Using VASP and PBE, the effective electron mass, formation energy and band gap were calculated for 11 crystals that contain tin, as listed in the table below.

```
crystal	structure	electron mass (mₑ)	formation energy (eV/atom)	band gap (eV)
Ge3Sn3N8	R3	0.116	0.2446	0.5
SiSnS4	Fmm2	0.568	-0.4060	1.7
Li2SnPbI6	P4/m	0.144	-0.7334	1.1
Mg4ZrSi2SnN8	P1	0.359	-0.9648	2.3
K2SnBr6	Fm-3m	0.351	-1.2676	1.2
Rb2SnBr3Cl3	Fmm2	0.469	-1.4073	1.7
Si4GeSn2CO16	C2	0.690	-2.0149	3.1
Hf2Sn3O10	R-3m	0.313	-2.2255	1.1
Hf2SiSnO8	Pc	0.452	-2.7260	2.8
BaZr2SnO6	Pmm2	0.787	-2.8712	2.9
Hf3SnO8	P4/mmm	0.358	-2.9444	1.6
```

As a rule, the band gap and the effective electron mass go up together here, though not in every case. It does not hold for Hf2SiSnO8 and SiSnS4. Here the crystal with the larger band gap, Hf2SiSnO8 (2.8 eV against 1.7 eV), is also the one whose effective electron mass is smaller (0.452 mₑ against 0.568 mₑ). Averaged over the 4 crystals that contain silicon, the band gap is 2.5 eV. For the rest it is 1.4 eV.